Here 12 crystals that contain lanthanum appear with their maximum zone-centre phonon frequency without LO shift and band gap, each computed with PBEsol using Quantum ESPRESSO.

| crystal | max. phonon at Γ, no LO shift (cm⁻¹) | band gap (eV) |
|---|---|---|
| LaAlSe3 (R-3c) | 310.53 | 0.6 |
| LaScO3 (P6_3/mmc) | 687.78 | 3.3 |
| LaSe (rock salt) | 187.78 | 0.0 |
| LaPt2 (cubic Laves) | 208.78 | 0.0 |
| NaLaTi2O6 (I-42m) | 820.55 | 2.1 |
| La3YAl4O12 (Im-3m) | 763.08 | 3.3 |
| SrLaAlO4 (I4mm) | 673.10 | 3.0 |
| LiLaCdSb2 (Pmmm) | 350.65 | 0.0 |
| La2O3 (R-3c) | 509.27 | 3.7 |
| LaSi2 (P4_132) | 430.93 | 0.0 |
| LaRuSi (P4/nmm) | 359.40 | 0.0 |
| LaIr3Si2 (P6/mmm) | 434.37 | 0.0 |

A higher maximum zone-centre phonon frequency without LO shift tends to go with a larger band gap. Compare NaLaTi2O6 with La2O3: NaLaTi2O6 has the higher maximum zone-centre phonon frequency without LO shift (820.55 cm⁻¹ versus 509.27 cm⁻¹) but the smaller band gap (2.1 eV versus 3.7 eV). The mean maximum zone-centre phonon frequency without LO shift is 690.76 cm⁻¹ for the 5 crystals that contain oxygen and 326.06 cm⁻¹ for all others.